Using VASP with MS2, we obtained the maximum atomic spin moment and maximum gap near the Fermi level of 8 point defects in crystals that contain sulfur, listed in the table below. All crystals entered the calculations in structures previously relaxed with r2SCAN.

| crystal | crystal structure | defect | max. spin moment of an atom (μB) | max. gap near the Fermi level (eV) |
|---|---|---|---|---|
| Cr2S3 | R-3 | Br-doped, cell of 30 atoms | 3.346 | 0.8 |
| Na2SO4 | Fddd | Pt-doped, cell of 28 atoms | 0.764 | 1.3 |
| Na4SeSO8 | F222 | Na interstitial, cell of 29 atoms | 0.289 | 1.8 |
| FeS2 | Pa-3 | Fe vacancy, cell of 23 atoms | 0.277 | 0.9 |
| ReSeS | F-43m | Br-doped, cell of 24 atoms | 0.267 | 0.4 |
| MgS | rock salt | Sb-doped, cell of 54 atoms | 0.258 | 1.9 |
| BaS | rock salt | Ba vacancy, cell of 31 atoms | 0.176 | 2.4 |
| AlAgS2 | I-42d | Cd-doped, cell of 32 atoms | 0.052 | 2.1 |

Crystals with a larger maximum atomic spin moment mostly have a smaller maximum gap near the Fermi level. An exception appears between Pt-doped Na2SO4 (maximum atomic spin moment 0.764 μB, maximum gap near the Fermi level 1.3 eV) and Br-doped ReSeS (maximum atomic spin moment 0.267 μB, maximum gap near the Fermi level 0.4 eV). The maximum atomic spin moment is larger for Pt-doped Na2SO4, but its maximum gap near the Fermi level is larger. No crystal in the table exceeds the maximum gap near the Fermi level of the Ba vacancy in BaS, and none falls below that of Br-doped ReSeS.